Computed Poisson's ratio, elastic constant C11, elastic constant C12 and longitudinal speed of sound for a set of crystals that contain potassium

The Poisson's ratio, elastic constant C11, elastic constant C12 and longitudinal speed of sound in this table belong to 19 crystals that contain potassium and result from calculations with PET-MAD-S 1.6 in UPET 0.3.1.

```
crystal       structure  Poisson's ratio  C11 (GPa)  C12 (GPa)  longitudinal speed of sound (km/s)
K3Li3AsP            R3m             0.35      33.38       10.8                                 3.8
K6NbAsSe8            R3             0.34      23.01       15.5                                 2.7
KClF4            I4/mcm             0.33      29.88       14.7                                 3.7
K4CdSb2            R-3m             0.32      23.55        7.5                                 2.7
K4HgAs2            R-3m             0.32      26.62       10.3                                 2.8
K6HgTe4          P6_3mc             0.30      29.56       14.5                                 2.6
K3SI                 R3             0.29      20.13        8.9                                 3.1
K6ZnTe4          P6_3mc             0.29      31.16       11.9                                 2.9
KTlCl2            P-3m1             0.29      28.26       13.4                                 2.8
KInSn      half-Heusler             0.28      53.67       12.8                                 3.2
K2Na2PBr           P4mm             0.28      39.91       -1.7                                 3.6
CsKTeCl6          F-43m             0.27      19.64        9.3                                 2.7
KHCl2            I4/mcm             0.26      35.60       17.4                                 3.9
K2MgF4           I4/mmm             0.26     110.28       27.0                                 5.7
K2Na3F5          I4/mmm             0.26      68.57       34.9                                 5.2
K2AlF5           P4/mmm             0.24      64.19       14.7                                 5.1
KYS2               R-3m             0.22      98.08       23.6                                 5.4
Rb2KScH6          Fm-3m             0.18      51.28        5.3                                 4.3
KB6               Pm-3m             0.18     276.74       27.7                                10.0
```

The longitudinal speed of sound ranges from 2.6 km/s for K6HgTe4 up to 10.0 km/s for KB6. You can see a tendency for the elastic constant C11 to be higher where the longitudinal speed of sound is higher. K3SI does not fit this tendency: its longitudinal speed of sound is higher than that of K6HgTe4 (3.1 km/s against 2.6 km/s), yet its elastic constant C11 is lower, 20.13 GPa against 29.56 GPa.